A table of volume per atom and Debye temperature for elemental crystals

Here we look at 7 elemental crystals. Their volume per atom and Debye temperature, as listed below, are results of calculations with vdW-DF-cx, performed in SIESTA.

| crystal | structure | volume per atom (Å³) | elastic Debye temperature (K) |
|---|---|---|---|
| Sn | P6_3/mmc | 35.908 | 199 |
| Se | P3_121 | 24.255 | 240 |
| Ge | P6_3/mmc | 23.848 | 323 |
| Ge | P4_32_12 | 21.430 | 348 |
| Cu | fcc | 11.482 | 397 |
| Al | fcc | 16.404 | 447 |
| Si | P6_3/mmc | 20.599 | 607 |

There is a general tendency for the volume per atom to be smaller where the Debye temperature is higher. The tendency does not hold for every pair. Compare Si and Cu: Si has the higher Debye temperature (607 K against 397 K), while its volume per atom is larger (20.599 Å³ against 11.482 Å³).